Calculated densities of states near the Fermi level of crystals of space group R3m

Below are 7 crystals of space group R3m with their densities of states near the Fermi level. The values come from calculations with LDA, run in VASP. The geometries used here were relaxed with another method, r2SCAN. The mean atomic mass comes from the formula, not from the calculations.

| crystal | mean atomic mass (u) | DOS within 0.2 eV of the Fermi level (states/eV per atom) |
|---|---|---|
| Si4C | 24.87 | 0.111 |
| MoSiC2 | 37.01 | 0.394 |
| CuGePS | 49.80 | 0.080 |
| ZrMoSiC | 56.82 | 0.369 |
| Ti2CoRuSb2 | 83.21 | 0.946 |
| NiCuAgSn | 87.20 | 0.423 |
| Ga2In2Sb3As | 101.16 | 0.079 |

- The largest value of the density of states near the Fermi level is 0.946 states/eV per atom, for Ti2CoRuSb2. The smallest is 0.079 states/eV per atom, for Ga2In2Sb3As.
- The density of states near the Fermi level and the mean atomic mass show no clear relation in this table.
- The density of states near the Fermi level of CuGePS is 0.080 states/eV per atom, that of Ga2In2Sb3As is 0.079 states/eV per atom. These are almost equal. The mean atomic mass, however, is 49.80 u for CuGePS and 101.16 u for Ga2In2Sb3As.